The table below lists the formation energy and band gap of 9 crystals of four elements, which I calculated with rVV10 in Quantum ESPRESSO. Unlike the other columns, the mean atomic mass was not calculated but obtained from the formula.

```
crystal	structure	mean atomic mass (u)	formation energy (eV/atom)	band gap (eV)
Sc5InSbN5	P3m1	44	-1.3028	0.0
Al5InSbN5	P3m1	37	-0.9315	0.0
TiMo2Sn2S10	P-3m1	53	-0.7044	0.0
NbMo2Sn2S10	P-3m1	56	-0.6423	0.0
Ge2Sn2TeS5	P2_1	67	-0.4164	1.1
AlGa4InN6	Cmm2	42	-0.1859	0.6
GeBi2Sb2Te7	P3m1	136	-0.1564	0.2
GeBi2Sb2Te7	P-3m1	136	-0.1561	0.3
GePbTeC	R3m	105	0.6918	0.0
```

The mean atomic mass and the formation energy mostly rise together in this table: a higher mean atomic mass usually goes with a higher formation energy. The tendency does not hold for TiMo2Sn2S10 and AlGa4InN6. The mean atomic mass of TiMo2Sn2S10 is higher (53 u, against 42 u for AlGa4InN6). Its formation energy is lower (-0.7044 eV/atom, against -0.1859 eV/atom). Of the crystals in the table, GePbTeC has the highest formation energy (0.6918 eV/atom) and Sc5InSbN5 the lowest (-1.3028 eV/atom).